Using LDA in CP2K, density, band gap and volume per atom were calculated for 8 crystals of space group Pm-3m that contain arsenic, and the table gives the results. Only the formula is needed for the mean atomic mass, so this column is not a calculated result.

```
crystal,density (g/cm³),band gap (eV),volume per atom (Å³),mean atomic mass (u)
LaY3As4,6.00,0.00,24.4,88.16
Al4Sb3As,5.29,0.00,21.5,68.52
La3YAs4,6.22,0.00,26.9,100.67
Sc4AsP3,4.00,0.00,18.0,43.46
Ca3AsI3,4.26,1.12,32.1,82.27
Ca3AsBr3,3.70,1.50,27.9,62.12
Ca3AsCl3,2.81,1.59,25.5,43.07
Ca3AsF3,2.88,1.98,20.8,36.02
```

On the whole, the crystals with a larger band gap are those with a lower density, with some exceptions. Ca3AsI3 runs against this: its band gap is larger than that of Sc4AsP3 (1.12 eV against 0.00 eV), yet its density, 4.26 g/cm³, is higher than the 4.00 g/cm³ of Sc4AsP3. Taking the 4 crystals that contain calcium as one group, their mean band gap is 1.55 eV, against 0.00 eV for the rest.

Compared with measurement, LDA usually underestimates volumes slightly and therefore overestimates densities slightly.